The table lists the mean nearest-neighbour distance, minimum optical phonon frequency, maximum zone-centre phonon frequency without LO shift and density of states near the Fermi level of 10 crystals of space group P4/mmm that contain iridium, calculated with r2SCAN in VASP 6.6.1.

```
crystal  mean nearest-neighbour distance (Å)  min. optical phonon at Γ (cm⁻¹)  max. phonon at Γ, no LO shift (cm⁻¹)  DOS within 0.2 eV of the Fermi level (states/eV per atom)
IrRuSi2                               2.5511                               97                                413.57                                                       0.60
TaIr                                  2.7993                              123                                177.11                                                       0.70
Al2RhIr                               2.5872                              127                                431.17                                                       0.24
TaCo2Ir                               2.6258                              128                                245.91                                                       0.63
NiIrSi4                               2.3680                              133                                427.83                                                       0.17
CoIrSi4                               2.3298                              140                                422.34                                                       0.28
IrRu                                  2.6967                              151                                174.42                                                       0.88
TiCo2Ir                               2.5895                              167                                267.17                                                       0.95
VIr                                   2.6607                              176                                244.23                                                       1.04
Al2Ir                                 2.5482                              197                                380.22                                                       0.27
```

The density of states near the Fermi level ranges from 0.17 states/eV per atom for NiIrSi4 to 1.04 states/eV per atom for VIr. Crystals with a higher maximum zone-centre phonon frequency without LO shift mostly have a lower density of states near the Fermi level. TiCo2Ir goes against this: its maximum zone-centre phonon frequency without LO shift is higher than that of TaIr (267.17 cm⁻¹ against 177.11 cm⁻¹), yet its density of states near the Fermi level is higher (0.95 states/eV per atom against 0.70 states/eV per atom). The maximum zone-centre phonon frequency without LO shift hardly separates TaCo2Ir (245.91 cm⁻¹) from VIr (244.23 cm⁻¹), but the density of states near the Fermi level does: 0.63 states/eV per atom against 1.04 states/eV per atom.